Calculated density of states near the Fermi level and work function for films that contain platinum

Listed are 10 films that contain platinum with their density of states near the Fermi level and work function, as calculated in SIESTA 5.4.2 with revPBE. The structures used here came from an earlier relaxation with PBEsol.

| crystal | crystal structure | film | DOS within 0.2 eV of the Fermi level (states/eV per atom) | work function (eV) |
|---|---|---|---|---|
| CoCuPt2(110) | Pmmm | 8.6 Å | 1.0 | 4.9 |
| NiPtSi2(100) | Pmn2_1 | 7.0 Å | 0.4 | 4.6 |
| Fe3Pt(111) | Cu3Au type | 4.2 Å | 1.1 | 4.6 |
| Pt2SiGe(010) | P2_1/m | 5.5 Å | 0.4 | 4.6 |
| PtIrSiGe(010) | P2_1/m | 7.2 Å | 0.5 | 4.5 |
| PtGe2(010) | Pnnm | 12.4 Å | 0.4 | 4.3 |
| GaInPt(110) | half-Heusler | 6.5 Å | 0.6 | 4.1 |
| PdPtSiGe(010) | Pmc2_1 | 12.2 Å | 0.4 | 4.0 |
| YZnPt(110) | I4mm | 12.4 Å | 0.5 | 2.8 |
| ZrPtSi2(010) | Pmc2_1 | 6.9 Å | 0.7 | 2.3 |

Averaged over the 4 crystals that contain germanium, the density of states near the Fermi level was 0.4 states/eV per atom. For the rest it was 0.7 states/eV per atom. No clear relation between work function and density of states near the Fermi level was found in this table.